**Crystals of three elements: bulk modulus, Poisson's ratio and volume per atom**

Calculated with PET-OMat-S in UPET 0.3.1, the bulk modulus, Poisson's ratio and volume per atom of 10 crystals of three elements are collected in the table below.

| crystal | structure | bulk modulus (GPa) | Poisson's ratio | volume per atom (Å³) |
|---|---|---|---|---|
| Fe3NiB2 | Fmm2 | 221.08 | 0.28 | 9.0 |
| FeCoN2 | P-4m2 | 258.84 | 0.41 | 9.5 |
| TaCrN2 | Imm2 | 352.84 | 0.27 | 9.6 |
| YSc2N3 | C2/m | 174.65 | 0.20 | 12.6 |
| Fe2TeC | Pmc2_1 | 102.40 | 0.27 | 12.9 |
| Ru2MoSi6 | Immm | 176.41 | 0.33 | 13.5 |
| WMo2Si6 | C222 | 202.84 | 0.23 | 13.6 |
| CaGa2C2 | P2/m | 93.20 | 0.24 | 14.9 |
| Ta8CoNi3 | P422 | 205.63 | 0.34 | 15.6 |
| Al4As3P | Pmm2 | 70.80 | 0.26 | 22.8 |

At 22.8 Å³, the volume per atom of Al4As3P is the largest in the set. That of Fe3NiB2, 9.0 Å³, is the smallest. The volume per atom and the bulk modulus tend to move in opposite directions: crystals with a larger volume per atom mostly show a lower bulk modulus.

With a volume per atom of 15.6 Å³, Ta8CoNi3 exceeds Fe2TeC (12.9 Å³) in this respect, yet the bulk modulus of Ta8CoNi3, 205.63 GPa, is higher than that of Fe2TeC, 102.40 GPa. A further case runs counter to this pattern. Of the two, TaCrN2 has the larger volume per atom (9.6 Å³, against 9.0 Å³ for Fe3NiB2), and still its bulk modulus is higher, with 352.84 GPa compared with 221.08 GPa. Averaged over the 3 crystals that contain iron, the volume per atom comes to 10.5 Å³. For the others the mean is 14.7 Å³.